### Mean nearest-neighbour distance and density, computed for crystals of space group R-3c

For 11 crystals of space group R-3c, this entry gives mean nearest-neighbour distance and density as obtained from PET-OMat-S calculations in UPET 0.3.1. The mean atomic mass is not a calculated result. It follows from the chemical formula.

```
crystal   mean nearest-neighbour distance (Å)  mean atomic mass (u)  density (g/cm³)
Cu2Br3                                   2.60                    73            5.525
Sc2O3                                    2.08                    28            3.831
NaNO3                                    1.50                    17            2.163
Ti3N2                                    2.08                    34            5.056
YAlO3                                    1.98                    33            5.255
CoF3                                     1.93                    29            3.855
LaGaO3                                   2.09                    51            6.989
Y2O3                                     2.24                    45            5.084
ScF3                                     2.03                    25            2.516
Al5Mo                                    2.73                    38            4.143
Cs4PbBr6                                 3.31                   111            4.020
```

In most cases, a crystal whose mean atomic mass is higher also has a larger mean nearest-neighbour distance. Compared with Sc2O3, YAlO3 has a higher mean atomic mass, 33 u against 28 u. Even so, its mean nearest-neighbour distance of 1.98 Å is smaller than that of Sc2O3, 2.08 Å. Of the crystals listed, Cs4PbBr6 has the largest mean nearest-neighbour distance, 3.31 Å, and NaNO3 the smallest, 1.50 Å.